This brief collects calculated values of elastic constant C11 and formation energy for 9 crystals that contain rubidium. All calculations were done with PET-OMat-S in UPET 0.3.1.

```
crystal              C11 (GPa)  formation energy (eV/atom)
RbTaBr3 (P6_3/mmc)          20                      -1.019
Rb2CdSnI6 (P4/m)            23                      -1.037
Rb2HfCdS4 (P-6m2)           41                      -0.888
RbTiCuN2 (P-4m2)           169                      -0.557
Rb2AlTlCl6 (P4/mmm)         35                      -1.576
RbNiCl3 (P6_3/mmc)          29                      -1.355
Cs2RbGa9 (I-4m2)            60                      -0.161
RbInCuN2 (P-4m2)            45                       0.435
Rb2S (antifluorite)         29                      -1.011
```

On the whole, the formation energy and the elastic constant C11 rise together: a higher formation energy mostly goes with a higher elastic constant C11. The trend does not hold for RbTaBr3 and Rb2AlTlCl6. Although RbTaBr3 has a higher formation energy (-1.019 eV/atom versus -1.576 eV/atom), its elastic constant C11 is lower, at 20 GPa compared with 35 GPa. Of all entries, RbTaBr3 shows the lowest elastic constant C11, 20 GPa, while RbTiCuN2 shows the highest, 169 GPa.